The table below lists the mean nearest-neighbour distance, formation energy and density of states near the Fermi level of 10 crystals of space group Pm-3m, calculated with WC in Quantum ESPRESSO. Note on the columns: the mean atomic mass is obtained from the formula, not from the calculations.

| crystal | mean atomic mass (u) | mean nearest-neighbour distance (Å) | formation energy (eV/atom) | DOS within 0.2 eV of the Fermi level (states/eV per atom) |
|---|---|---|---|---|
| Sc3AlO | 35.57 | 2.349 | −1.549 | 0.64 |
| Zr3TaC4 | 62.83 | 2.308 | −0.887 | 0.21 |
| Sc3GaO | 44.12 | 2.330 | −1.622 | 0.58 |
| La3GaO | 100.49 | 2.677 | −1.432 | 0.63 |
| CaGa6 | 65.49 | 2.596 | 0.203 | 0.23 |
| Hf3TaC4 | 95.56 | 2.285 | −0.953 | 0.19 |
| Sc3InO | 53.14 | 2.380 | −1.590 | 0.64 |
| La3InO | 109.51 | 2.715 | −1.482 | 0.64 |
| La3ScO | 95.54 | 2.727 | −1.173 | 0.89 |
| Ti3TaC4 | 46.57 | 2.172 | −0.942 | 0.22 |

The largest mean nearest-neighbour distance in the table belongs to La3ScO, with 2.727 Å. The smallest belongs to Ti3TaC4, with 2.172 Å. In general, the larger the mean nearest-neighbour distance, the higher the density of states near the Fermi level, although the trend is not strict. An exception: La3GaO has a larger mean nearest-neighbour distance than Sc3AlO (2.677 Å and 2.349 Å), but the density of states near the Fermi level of La3GaO, 0.63 states/eV per atom, is lower than that of Sc3AlO, 0.64 states/eV per atom. In the series Ti3TaC4 2.172 Å, Zr3TaC4 2.308 Å, Hf3TaC4 2.285 Å, one element moves down a group of the periodic table, but the mean nearest-neighbour distance does not change in one direction throughout.